Data brief: work function and density of states near the Fermi level of films that contain titanium

For 12 films that contain titanium, the work function and density of states near the Fermi level were calculated with revPBE using GPAW 26.7.0. The results are tabulated below. All structures were taken from prior relaxations with PBEsol.

| crystal | crystal structure | film | work function (eV) | DOS within 0.2 eV of the Fermi level (states/eV per atom) |
|---|---|---|---|---|
| TiC(001) | rock salt | 10.7 Å | 4.430 | 0.157 |
| TiN(110) | rock salt | 8.9 Å | 2.880 | 0.386 |
| Ti3H4Cl2(101) | – | 8 Å, Cl at the surface | 3.625 | 0.401 |
| TiPtSi2(100) | Pmn2_1 | 8.1 Å | 4.316 | 0.466 |
| TiMoN2(10-10) | P-3m1 | 9.8 Å | 3.993 | 0.470 |
| TiTaAl4(010) | Amm2 | 7.8 Å | 4.242 | 0.503 |
| TiH2(101) | – | 8 Å, H at the surface | 3.939 | 0.510 |
| Ti3H4F2(101) | – | 8 Å, F at the surface | 3.715 | 0.519 |
| TiIrO4(010) | Cmmm | 6.5 Å | 5.949 | 0.621 |
| Ti2SiGe(010) | C2/m | 7.3 Å | 3.849 | 0.730 |
| TiCo(110) | – | 8 Å, Ti at the surface | 3.976 | 0.855 |
| ZrTiSi4(010) | Amm2 | 3.6 Å | 4.205 | 0.966 |

Across the entries, the work function and the density of states near the Fermi level varied without a clear pattern between them. With an almost equal work function, at 4.242 eV and 4.205 eV, TiTaAl4(010) and ZrTiSi4(010) still differed in the density of states near the Fermi level, at 0.503 states/eV per atom and 0.966 states/eV per atom. Across the table, the work function ranged from 2.880 eV for TiN(110) to 5.949 eV for TiIrO4(010).